### Calculated mean nearest-neighbour distance and density of states near the Fermi level, crystals of three elements

Below: mean nearest-neighbour distance and density of states near the Fermi level for 8 crystals of three elements, as calculated with rev-vdW-DF2 in CP2K. The column for mean atomic mass came from the chemical formula alone, not from any calculation.

```
crystal	structure	mean nearest-neighbour distance (Å)	DOS within 0.2 eV of the Fermi level (states/eV per atom)	mean atomic mass (u)
AlWB	Cmcm	2.17	0.20	73.88
Si5Ge2C3	P3m1	2.00	0.20	32.17
TaMoN	P4/nmm	2.18	0.26	96.97
HfTiGe2	Amm2	2.66	0.44	92.90
Zr2HfC3	P-3m1	2.34	0.15	66.16
GeSnPb8	R3m	2.94	0.28	184.89
HfPdSe4	P2/m	2.60	0.23	100.13
GeSn4C3	Amm2	2.29	0.08	72.94
```

Crystals with a higher density of states near the Fermi level mostly had a higher mean atomic mass as well. Against this tendency, the mean atomic mass of Si5Ge2C3 (32.17 u) was lower than that of GeSn4C3 (72.94 u), even though Si5Ge2C3 had the higher density of states near the Fermi level (0.20 states/eV per atom against 0.08 states/eV per atom).